Formation energy, band gap and effective electron mass in crystals of four elements

Using PBE as implemented in Quantum ESPRESSO 7.5, the formation energy, band gap and effective electron mass were computed for 6 crystals of four elements. The table summarizes these values. While the other quantities were calculated, the mean atomic mass is obtained simply from the formula. It is common for PBE to give band gaps smaller than those measured.

```
crystal,structure,mean atomic mass (u),formation energy (eV/atom),band gap (eV),electron mass (mₑ)
AlGa3In2N6,P3m1,46,-0.3505,0.53,0.1
Sc3AlGaN5,R3m,30,-1.3391,0.76,0.4
ZrHf2GeO8,P-4m2,54,-2.8508,1.07,0.4
Sr2CaTi2O7,I4mm,35,-3.0966,1.87,0.6
Sr3Zr2HfO9,P4/mmm,51,-3.2850,3.41,0.5
La2LuYO6,P2_1/c,64,-3.4991,4.45,2.5
```

In this set, La2LuYO6 stands at the top in band gap, with 4.45 eV, and AlGa3In2N6 at the bottom, with 0.53 eV. Sorting the crystals by formation energy gives exactly the reverse of the order by band gap, without exception.